## Calculated change in volume per atom and distance to the site's neighbours of point defects in crystals that contain silicon

For 20 point defects in crystals that contain silicon, the table gives change in volume per atom and distance to the site's neighbours as calculated with PET-OMat-S in UPET 0.3.1.

| crystal | crystal structure | defect | change in volume (%) | mean distance to neighbours (Å) |
|---|---|---|---|---|
| Si6Ge5Sn | P3m1 | 5.56% Al | 0.65 | 2.4746 |
| SiO2 | P6_322 | B-doped, cell of 36 atoms | -3.66 | 1.4625 |
| Si6Ge3Sn | Imm2 | As-doped, cell of 30 atoms | 0.62 | 2.4836 |
| Si4SnC5 | I-4 | P-doped, cell of 40 atoms | 2.69 | 2.2037 |
| SiGe9 | R3m | As-doped, cell of 40 atoms | 0.85 | 2.5569 |
| Si3Sn | P-4m2 | 10% Bi | 0.63 | 2.6917 |
| Si7Ge | C2/m | 3.57% In | 1.99 | 2.5625 |
| Si9Ge5 | R3m | 6.67% Bi | 1.77 | 2.6702 |
| Si3Ge | P3m1 | 11.1% P | -1.07 | 2.3240 |
| HfTiSi2 | Pmc2_1 | 25% Ta | -0.03 | 2.7111 |
| MgSiO3 | C2/m | 25% Al | 0.61 | 1.7791 |
| YbScSi2 | Amm2 | 6.25% Ga, +0.75% biaxial strain in the (100) plane | 0.39 | 2.5233 |
| SiC | I-4m2 | 25% B, +0.5% biaxial strain in the (001) plane | 4.46 | 1.9796 |
| ThPt2Si2 | Immm | 25% Fe, −1.2% biaxial strain in the (100) plane | -2.10 | 2.3707 |
| NaAlSi | P4/nmm | Zn-doped, +0.75% biaxial strain in the (001) plane, cell of 24 atoms | 0.29 | 2.5989 |
| TiSi4C5 | R3m | 6.67% N | -0.89 | 1.9549 |
| Si3Ge2 | C2/m | 5.56% B | -2.94 | 2.0990 |
| SiGe5N8 | Pm | 10% In | 3.27 | 2.0676 |
| Ca2Si3C | R32 | Cl-doped, cell of 24 atoms | 11.21 | 2.6107 |
| LaRu3Si2 | P6/mmm | 8.33% Sb | 1.26 | 2.6451 |

No clear link between the change in volume per atom and the distance to the site's neighbours can be seen here. As-doped Si6Ge3Sn and MgSiO3 with 25% Al have nearly the same change in volume per atom, 0.62 % and 0.61 %, yet clearly different values of distance to the site's neighbours: 2.4836 Å and 1.7791 Å.